**Distance to the site's neighbours and change in volume per atom of point defects in crystals that contain tin**

The table below lists the distance to the site's neighbours and change in volume per atom of 14 point defects in crystals that contain tin, calculated with rigid-ion Morse in LAMMPS 22 Jul 2025.

| crystal | crystal structure | defect | mean distance to neighbours (Å) | change in volume (%) |
|---|---|---|---|---|
| SrSnO3 | Imma | Ge-doped, cell of 30 atoms | 1.9258 | -2.626 |
| ZrSn3O8 | Immm | Ti-doped, cell of 24 atoms | 1.9980 | -1.551 |
| GeSnO4 | Cmmm | Si-doped, cell of 24 atoms | 1.8773 | -1.293 |
| BaSnO3 | cubic perovskite | Ti-doped, cell of 40 atoms | 2.0029 | -1.103 |
| Mg2SiSnO6 | R3 | Ti-doped, cell of 40 atoms | 1.9529 | -0.926 |
| BaSrTiSnO6 | F-43m | Mg-doped, cell of 40 atoms | 2.7627 | -0.211 |
| Mg4GeSnO8 | P3m1 | Zn-doped, cell of 28 atoms | 2.2499 | -0.182 |
| CaSnO3 | cubic perovskite | Sr-doped, cell of 40 atoms | 2.8610 | 0.507 |
| SnSiO4 | Cmmm | Zr-doped, +2% biaxial strain in the (001) plane, cell of 24 atoms | 2.0813 | 0.595 |
| SnO2 | P4_2/mnm | Zr-doped, cell of 24 atoms | 2.0931 | 0.922 |
| ZnSi2SnO7 | C2 | Ge-doped, cell of 33 atoms | 1.7202 | 0.941 |
| Sr2ZrSnO6 | I4/m | Ba-doped, cell of 30 atoms | 2.8485 | 1.049 |
| TiSnO4 | Cmmm | Zr-doped, cell of 24 atoms | 2.0840 | 2.838 |
| Si3SnO8 | C2 | Ge-doped, cell of 24 atoms | 1.7145 | 8.200 |

In the present data, the change in volume per atom gives no reliable indication of the distance to the site's neighbours.